The following table gives calculated values for 8 nickel-doped crystals. The substitution energy and gap between filled and empty levels were computed with PBEsol, and all runs were performed with Quantum ESPRESSO.

| crystal | crystal structure | defect | substitution energy (eV) | gap between filled and empty levels (eV) |
|---|---|---|---|---|
| ZrO2 | P2_1/c | Ni-doped, cell of 24 atoms | 10.1 | 1.0 |
| Sr2HfTiO6 | I4/m | Ni-doped, cell of 40 atoms | 8.0 | 0.7 |
| SrTiO3 | cubic perovskite | Ni-doped, cell of 35 atoms | 7.9 | 1.1 |
| Li3AlGa2O6 | C2/m | Ni-doped, cell of 48 atoms | 4.9 | 0.1 |
| Li2TaNbO6 | R3 | Ni-doped, cell of 40 atoms | 4.2 | 0.0 |
| MgZnO2 | P3m1 | Ni-doped, cell of 36 atoms | 2.6 | 0.0 |
| MgZnAl4S8 | F-43m | Ni-doped, cell of 28 atoms | 2.6 | 0.0 |
| Ag2O | Cmme | Ni-doped, +1.6% biaxial strain in the (110) plane, cell of 24 atoms | 0.0 | 0.0 |

The highest substitution energy in the table belongs to Ni-doped ZrO2 (10.1 eV), the lowest to Ni-doped Ag2O (0.0 eV). The table shows a tendency for substitution energy and gap between filled and empty levels to increase together, though not without exceptions. The comparison of Ni-doped ZrO2 with Ni-doped SrTiO3 runs against this tendency. Although the substitution energy of Ni-doped ZrO2 is higher, at 10.1 eV compared with 7.9 eV, its gap between filled and empty levels of 1.0 eV is smaller than the 1.1 eV of Ni-doped SrTiO3. The defects are neutral, and their energies refer to atoms exchanged with the pure elements.